For 16 crystals that contain selenium we collect here the effective hole mass and effective electron mass, obtained from calculations with r2SCAN in the unnamed plane-wave code. The mean atomic mass is not a result of the calculations. It follows directly from the chemical formula.

| crystal | structure | mean atomic mass (u) | hole mass (mₑ) | electron mass (mₑ) |
|---|---|---|---|---|
| Cd5Hg2Te6Se | Imm2 | 129.13 | 0.14 | 0.1 |
| ZnCd8Hg3Se10S2 | P1 | 100.84 | 0.21 | 0.1 |
| Cd2HgSeS2 | Imm2 | 94.75 | 0.22 | 0.1 |
| AlGaIn2Se3S3 | P1 | 65.94 | 0.69 | 0.1 |
| CdSe | wurtzite | 95.69 | 0.27 | 0.1 |
| Zn6TeSe5 | P3m1 | 76.23 | 0.33 | 0.1 |
| Cd3SeS2 | Imm2 | 80.05 | 0.33 | 0.1 |
| MgZn3Te2Se2 | P3m1 | 79.20 | 0.34 | 0.1 |
| Pb8Te4Se3S | I4/mmm | 152.31 | 0.11 | 0.2 |
| Ga2CdSe4 | I-4 | 81.11 | 0.39 | 0.2 |
| Al2CuAsSe2 | I-4m2 | 58.40 | 0.45 | 0.2 |
| Pb6TeSe5 | P-6m2 | 147.14 | 0.32 | 0.2 |
| MgSe | rock salt | 51.64 | 0.40 | 0.3 |
| LuCuSeS | I4_1md | 87.39 | 0.73 | 0.9 |
| ScAgSeS | R3m | 65.96 | 0.33 | 1.2 |
| Fe2TeSe3 | Pm | 79.37 | 0.58 | 1.9 |

On the whole, the effective hole mass is smaller in crystals whose mean atomic mass is higher, although not in every case. A counterexample is provided by LuCuSeS and ScAgSeS. With a mean atomic mass of 87.39 u, LuCuSeS lies above ScAgSeS at 65.96 u, but its effective hole mass, at 0.73 mₑ, is larger than the 0.33 mₑ found for ScAgSeS.

Of the crystals in the table, LuCuSeS has the largest effective hole mass, at 0.73 mₑ, and Pb8Te4Se3S the smallest, at 0.11 mₑ. AlGaIn2Se3S3 and ScAgSeS have almost equal mean atomic mass, 65.94 u and 65.96 u, yet their effective hole mass is quite different: 0.69 mₑ for the first and 0.33 mₑ for the second. For the 3 crystals that contain mercury, the effective hole mass averages 0.19 mₑ. The other crystals in the table average 0.41 mₑ.